Crystals of space group P4/nmm, calculated density of states near the Fermi level and Fermi velocity

Below are density of states near the Fermi level and Fermi velocity of 8 crystals of space group P4/nmm. All values were calculated with PBEsol in FLEUR. Relaxation of the structures was done earlier, with r2SCAN.

```
crystal,DOS within 0.2 eV of the Fermi level (states/eV per atom),mean Fermi velocity (×10⁵ m/s)
TiAu,0.526,3.96
TaNi,0.546,4.32
TiCu,0.622,3.83
TaAg,0.817,4.18
TaRh,0.845,3.37
AgPt,0.891,3.97
TaCu,0.919,3.13
TaAu,1.017,2.86
```

Fermi velocity spans from 2.86 ×10⁵ m/s for TaAu to 4.32 ×10⁵ m/s for TaNi. On the whole, density of states near the Fermi level runs against Fermi velocity: the higher the Fermi velocity, the lower the density of states near the Fermi level, with exceptions. Compare TaAg and TiAu. TaAg has a higher Fermi velocity (4.18 ×10⁵ m/s vs 3.96 ×10⁵ m/s), but its density of states near the Fermi level is higher: 0.817 states/eV per atom vs 0.526 states/eV per atom. Down the group, Fermi velocity does not change in one direction: TaCu 3.13 ×10⁵ m/s, TaAg 4.18 ×10⁵ m/s, TaAu 2.86 ×10⁵ m/s. With Fermi velocity at 3.96 ×10⁵ m/s for TiAu and 3.97 ×10⁵ m/s for AgPt, density of states near the Fermi level still separates them: 0.526 states/eV per atom and 0.891 states/eV per atom.